Films with (100) faces compared by work function, surface energy, mean nearest-neighbour distance and density of states near the Fermi level

Below are work function, surface energy, mean nearest-neighbour distance and density of states near the Fermi level of 6 films with (100) faces. None of the values is measured. They were computed in SIESTA with PBEsol.

```
crystal       crystal structure    film  work function (eV)  surface energy (J/m²)  mean nearest-neighbour distance (Å)  DOS within 0.2 eV of the Fermi level (states/eV per atom)
Cr2In(100)               I4/mmm   9.0 Å               3.886                  2.144                                 2.38                                                       0.81
Hf2In5(100)              P4/mbm  10.2 Å               3.601                  1.380                                 2.95                                                       0.70
ZrTiSi2(100)             Pmn2_1   5.6 Å               3.706                  2.142                                 2.49                                                       0.54
TiNiSi2(100)             Pmn2_1   9.5 Å               4.202                  1.694                                 2.39                                                       0.48
NiSi2P3(100)               Imm2  10.5 Å               5.251                  1.050                                 2.23                                                       0.41
WO2(100)                 rutile  12.5 Å               5.749                  1.929                                 1.94                                                       0.29
```

The trend is negative. A higher density of states near the Fermi level usually comes with a smaller work function. Cr2In(100) and Hf2In5(100) form an exception. Cr2In(100) has a higher density of states near the Fermi level (0.81 states/eV per atom against 0.70 states/eV per atom). Its work function is larger all the same (3.886 eV against 3.601 eV).